**Computed values for crystals of space group P31m that contain nitrogen: transverse speed of sound and lattice parameter c**

This table collects the calculated transverse speed of sound and lattice parameter c of 15 crystals of space group P31m that contain nitrogen. All values come from r2SCAN calculations carried out in the unnamed plane-wave code.

```
crystal	transverse speed of sound (km/s)	c (Å)
Ga6P5N	3.77	6.138
AlIn5N6	3.18	5.596
Sc6AsN5	3.34	5.411
Al6AsN5	5.41	5.191
Al5GaN6	5.85	5.019
Ga6PN5	4.14	5.368
GaIn5N6	3.05	5.626
Al2Ga3InN6	4.43	5.192
In5BN6	3.23	5.426
AlGa3In2N6	3.86	5.330
ScAl2In3N6	3.58	5.444
In6AsN5	2.69	5.930
AlGa2In3N6	3.52	5.487
Al3GaIn2N6	4.22	5.309
ScIn5N6	2.91	5.671
```

Crystals with a higher transverse speed of sound tend to have a smaller lattice parameter c. One departure from the tendency involves Ga6P5N and AlIn5N6. Although Ga6P5N has the higher transverse speed of sound of the two, at 3.77 km/s against 3.18 km/s, its lattice parameter c of 6.138 Å is larger than the 5.596 Å of AlIn5N6. Another exception is found for ScAl2In3N6 and Sc6AsN5. Of the two, ScAl2In3N6 has the higher transverse speed of sound, at 3.58 km/s against 3.34 km/s, but its lattice parameter c (5.444 Å) is larger than that of Sc6AsN5 (5.411 Å).